### Results for films with (111) faces: mean nearest-neighbour distance, surface energy and maximum atomic spin moment

Below are the mean nearest-neighbour distance, surface energy and maximum atomic spin moment of 10 films with (111) faces. All values come from calculations with PBEsol in the unnamed plane-wave code.

| crystal | crystal structure | film | mean nearest-neighbour distance (Å) | surface energy (J/m²) | max. spin moment of an atom (μB) |
|---|---|---|---|---|---|
| Ni3Cu(111) | Cu3Au type | 6.0 Å | 2.44 | 2.147 | 0.7 |
| GaFe3(111) | Cu3Au type | 4.2 Å | 2.41 | 2.162 | 2.4 |
| Ni(111) | fcc | 10.0 Å | 2.43 | 2.314 | 0.7 |
| Co(111) | Fd-3m | 13.2 Å | 2.36 | 2.796 | 1.8 |
| MnPt3(111) | Cu3Au type | 8.9 Å | 2.70 | 2.006 | 3.9 |
| GdPt3(111) | Cu3Au type | 4.7 Å | 2.77 | 1.613 | 6.9 |
| MnBe3(111) | Cu3Au type | 11.2 Å | 2.21 | 2.776 | 0.5 |
| Fe3Pt(111) | Cu3Au type | 8.5 Å | 2.57 | 2.271 | 2.8 |
| CoPt3(111) | Cu3Au type | 6.6 Å | 2.66 | 1.968 | 2.1 |
| Rb2OsBr6(111) | Fm-3m | 6.0 Å | 2.70 | 0.075 | 1.2 |

No crystal in the table has a mean nearest-neighbour distance above that of GdPt3(111), which is 2.77 Å, and none has one below that of MnBe3(111), which is 2.21 Å. Crystals with a higher surface energy tend to have a smaller mean nearest-neighbour distance, though not without exception. An exception can be seen in Ni(111) and GaFe3(111). With a surface energy of 2.314 J/m² against 2.162 J/m², Ni(111) has the higher surface energy, and still its mean nearest-neighbour distance is larger: 2.43 Å against 2.41 Å for GaFe3(111).